Volume per atom and density across crystals that contain aluminium

Values for volume per atom and density of 10 crystals that contain aluminium come from PET-OMAD-S calculations run in UPET. Mean atomic mass comes straight from the formula, not from the calculations.

| crystal | volume per atom (Å³) | density (g/cm³) | mean atomic mass (u) |
|---|---|---|---|
| NaAlO2 (P6_3/mmc) | 11.236 | 3.028 | 20.5 |
| Al5InN6 (P4/mmm) | 9.178 | 5.032 | 27.8 |
| Sc3Al2InN6 (P1) | 10.502 | 5.108 | 32.3 |
| AlInBN3 (P3m1) | 10.479 | 5.140 | 32.4 |
| AlGa2PN2 (I-4m2) | 13.508 | 4.618 | 37.6 |
| NaZn2Al2 (I4/mmm) | 19.014 | 3.628 | 41.5 |
| AlGa2Cu3S6 (C2/m) | 18.694 | 4.067 | 45.8 |
| Al2CoOs (P4/mmm) | 12.471 | 10.090 | 75.8 |
| AlGa3Sb2As2 (Pmm2) | 25.637 | 5.097 | 78.7 |
| AlInTe2 (I4/mcm) | 28.897 | 5.703 | 99.3 |

Crystals with a larger volume per atom mostly have a higher mean atomic mass too. NaAlO2 breaks the pattern relative to AlInBN3, with a larger volume per atom (11.236 Å³ vs 10.479 Å³) but a lower mean atomic mass (20.5 u vs 32.4 u). AlInTe2 tops the table in volume per atom with 28.897 Å³, while Al5InN6 sits at the bottom with 9.178 Å³. Mean volume per atom: 10.917 Å³ for the 4 crystals that contain nitrogen, 19.325 Å³ for the others.